## Calculated substitution energy, change in volume per atom and distance to the site's neighbours of point defects in crystals that contain platinum

This table gives 10 point defects in crystals that contain platinum and their substitution energy, change in volume per atom and distance to the site's neighbours. All values come from SevenNet-0 calculations run in SevenNet.

```
crystal      crystal structure                                                                defect  substitution energy (eV)  change in volume (%)  mean distance to neighbours (Å)
PtSi                      Pnma                                            Ni-doped, cell of 32 atoms                      0.30                 −1.26                           2.6200
Al4CuPt                   R-3m                                            Si-doped, cell of 24 atoms                      0.44                 −0.68                           2.7505
Zr3TiPt4Si4                 Pm                                            Pd-doped, cell of 24 atoms                      0.45                 −0.03                           2.8276
NiPtSiGe                    Pm                                            Co-doped, cell of 32 atoms                      0.53                 −1.56                           2.5559
Al3Pt2                   P-3m1  Ga-doped, −0.8% biaxial strain in the (0001) plane, cell of 45 atoms                      0.55                  0.25                           2.8432
Ni3Pt               Cu3Au type                                            Au-doped, cell of 32 atoms                      0.56                  1.93                           2.6530
Mg2Pt                   I4/mcm                                            Mn-doped, cell of 24 atoms                      1.00                 −0.86                           2.6939
MnPt3               Cu3Au type                                            Ag-doped, cell of 32 atoms                      1.22                  0.66                           2.8283
PtIrSi2                 P2_1/m                                            Ag-doped, cell of 32 atoms                      1.72                  1.23                           2.7802
PtIrO4                 P-42_1m                                            Cl-doped, cell of 24 atoms                      1.94                  3.46                           2.2827
```

Among these crystals, the change in volume per atom is largest for Cl-doped PtIrO4 and smallest for Co-doped NiPtSiGe. The values are 3.46 % and −1.56 %. Crystals with a higher substitution energy mostly have a larger change in volume per atom as well.

Compare Co-doped NiPtSiGe and Si-doped Al4CuPt. The substitution energy is 0.53 eV for Co-doped NiPtSiGe and 0.44 eV for Si-doped Al4CuPt. The change in volume per atom is −1.56 % for Co-doped NiPtSiGe and −0.68 % for Si-doped Al4CuPt. So Co-doped NiPtSiGe has the higher substitution energy but the smaller change in volume per atom. Mn-doped Mg2Pt and Pd-doped Zr3TiPt4Si4 likewise depart from the pattern. Although Mn-doped Mg2Pt has a higher substitution energy (1.00 eV versus 0.45 eV), its change in volume per atom is smaller (−0.86 % versus −0.03 %).